### Survey of longitudinal speed of sound and elastic constant C44 across crystals with the fcc structure

For 8 crystals with the fcc structure, the longitudinal speed of sound and elastic constant C44 were calculated with LDA using the unnamed plane-wave code, and the results are collected in the table below.

| crystal | longitudinal speed of sound (km/s) | C44 (GPa) |
|---|---|---|
| Pt | 4.26 | 78.5 |
| Pd | 4.93 | 80.9 |
| Cu | 5.34 | 99.8 |
| Ni | 6.48 | 159.4 |
| Rh | 6.61 | 223.6 |
| Fe | 7.99 | 282.5 |
| Ru | 7.14 | 286.6 |
| Ir | 5.67 | 293.6 |

Crystals with a higher elastic constant C44 tend, on the whole, to have a higher longitudinal speed of sound as well. Ir and Rh illustrate an exception: the elastic constant C44 of Ir (293.6 GPa) is higher than that of Rh (223.6 GPa), but the longitudinal speed of sound of Ir (5.67 km/s) is lower than that of Rh (6.61 km/s).